# Crystals of two elements: maximum zone-centre phonon frequency without LO shift, minimum direct gap and volume per atom

Calculated with rev-vdW-DF2 in CP2K, the maximum zone-centre phonon frequency without LO shift, minimum direct gap and volume per atom of 15 crystals of two elements are summarized in the following table. The column of mean atomic masses follows from the composition alone and required no calculation.

\begin{tabular}{lrrrrr}
\hline
crystal & structure & max. phonon at Γ, no LO shift (cm⁻¹) & minimum direct gap (eV) & mean atomic mass (u) & volume per atom (Å³) \\
\hline
SiO2 & I4/mcm & 1008.00 & 5.2 & 20.0 & 12.740 \\
BN & P-6m2 & 1357.08 & 4.4 & 12.4 & 8.900 \\
SiS2 & Ibam & 602.06 & 2.9 & 30.7 & 24.169 \\
AlAs & zinc blende & 349.79 & 1.9 & 51.0 & 23.492 \\
SiSe2 & Ibam & 481.89 & 1.7 & 62.0 & 28.151 \\
Li3N & ReO3 type & 669.56 & 1.7 & 8.7 & 14.698 \\
WSe2 & P6\_3/mmc & 300.38 & 1.5 & 113.9 & 20.967 \\
BaSe3 & P4/mbm & 182.20 & 1.0 & 93.6 & 27.781 \\
HgSe & P3\_221 & 202.13 & 0.6 & 139.8 & 26.841 \\
HgTe & P3\_221 & 158.95 & 0.6 & 164.1 & 32.149 \\
SiGe & P3m1 & 480.15 & 0.5 & 50.4 & 22.021 \\
Bi2Te3 & R-3m & 138.44 & 0.3 & 160.2 & 36.028 \\
CuBr & zinc blende & 126.35 & 0.2 & 71.7 & 23.025 \\
Bi2Se3 & R-3m & 175.01 & 0.2 & 131.0 & 29.718 \\
PtS & P4\_2/mmc & 468.91 & 0.1 & 113.6 & 18.843 \\
\hline
\end{tabular}

A higher maximum zone-centre phonon frequency without LO shift mostly goes together with a lower mean atomic mass. For HgSe and CuBr, the trend does not hold: the maximum zone-centre phonon frequency without LO shift is 202.13 cm⁻¹ for HgSe and 126.35 cm⁻¹ for CuBr, whereas the mean atomic mass is 139.8 u and 71.7 u, respectively, so the mean atomic mass of HgSe is higher. At 1357.08 cm⁻¹, the maximum zone-centre phonon frequency without LO shift of BN is the highest in the table. That of CuBr, 126.35 cm⁻¹, is the lowest.